## On the minimum direct gap, electron affinity and ionisation energy of sheets that contain tin

The table below lists the minimum direct gap, electron affinity and ionisation energy of 8 sheets that contain tin, which I calculated with LDA in GPAW. I should add that the structures themselves were relaxed earlier with PBEsol, not with the method used for these values.

```
crystal,minimum direct gap (eV),electron affinity (eV),ionisation energy (eV)
ZrHfSn2S8,0.2,6.52,6.7
SiSnSe2S2,0.6,5.62,6.1
GeSnSe2S2,0.6,5.67,6.1
GeSnSb4Se8,0.7,4.84,5.2
GeSnSb4S8,0.7,5.12,5.6
PtSnSe4,1.2,4.89,5.6
PtSnS4,1.7,5.11,6.2
SnPHS3,2.1,3.93,6.0
```

If I compare two crystals from the table, the one with the larger electron affinity more often than not has the smaller minimum direct gap. I would point to PtSnS4 and GeSnSb4Se8 as a case that goes against this. Although PtSnS4 has the larger electron affinity (5.11 eV, compared with 4.84 eV), its minimum direct gap (1.7 eV) is larger than that of GeSnSb4Se8 (0.7 eV). I would single out GeSnSb4S8 and PtSnS4: close in electron affinity (5.12 eV, 5.11 eV), clearly apart in minimum direct gap (0.7 eV, 1.7 eV).